Calculated change in volume per atom, gap between filled and empty levels and distance to the site's neighbours for phosphorus-doped crystals that contain arsenic

Each of the 15 phosphorus-doped crystals that contain arsenic in the table was calculated with PBEsol in VASP, and the columns give the change in volume per atom, gap between filled and empty levels and distance to the site's neighbours that came out.

\begin{tabular}{lrrrrr}
\hline
crystal & crystal structure & defect & change in volume (\%) & gap between filled and empty levels (eV) & mean distance to neighbours (Å) \\
\hline
Ga5BiAs4 & Imm2 & P-doped, cell of 30 atoms & -0.81 & 0.00 & 2.3889 \\
Ru2BiAsO6 & R3 & P-doped, cell of 40 atoms & 0.71 & 0.00 & 1.7406 \\
CsY2AsC & P4mm & P-doped, cell of 30 atoms & 3.05 & 0.00 & 2.7380 \\
Ga3InAs4 & P3m1 & P-doped, cell of 48 atoms & -0.48 & 0.00 & 2.4021 \\
GaIn4As5 & R3m & P-doped, cell of 40 atoms & -0.52 & 0.00 & 2.5116 \\
SrIn2As2 & P6\_3/mmc & P-doped, cell of 30 atoms & -0.65 & 0.03 & 2.6370 \\
LiAsSe2 & C2/m & P-doped, cell of 32 atoms & -0.53 & 0.08 & 2.3506 \\
Al2BAs3 & P3m1 & P-doped, cell of 24 atoms & -1.08 & 0.49 & 1.9706 \\
AlBAs2 & I2\_12\_12\_1 & P-doped, cell of 32 atoms & -0.89 & 0.74 & 2.0216 \\
Tl3AsS3 & R3m & P-doped, +1.6\% biaxial strain in the (0001) plane, cell of 28 atoms & -0.85 & 0.75 & 2.1231 \\
Al3Ga4As7 & R3m & P-doped, cell of 42 atoms & -0.57 & 0.84 & 2.3813 \\
LiBeAs & P4/nmm & P-doped, cell of 24 atoms & -1.27 & 0.92 & 2.2301 \\
AlAs & zinc blende & P-doped, cell of 32 atoms & -0.72 & 1.31 & 2.3897 \\
Al2GaAs3 & Imm2 & P-doped, cell of 30 atoms & -0.80 & 1.34 & 2.3844 \\
Li2BiAsO6 & R3 & P-doped, cell of 40 atoms & -1.56 & 1.50 & 1.7399 \\
\hline
\end{tabular}

Crystals with a larger gap between filled and empty levels tend to have a smaller change in volume per atom, though this is not a strict rule. The tendency does not hold for P-doped AlAs and P-doped Al2BAs3. The gap between filled and empty levels of P-doped AlAs is larger, 1.31 eV compared with 0.49 eV, but its change in volume per atom, −0.72 %, is larger than that of P-doped Al2BAs3, −1.08 %. If we split the table into the 3 crystals that contain indium and the rest, the mean gap between filled and empty levels comes out at 0.01 eV and 0.66 eV respectively.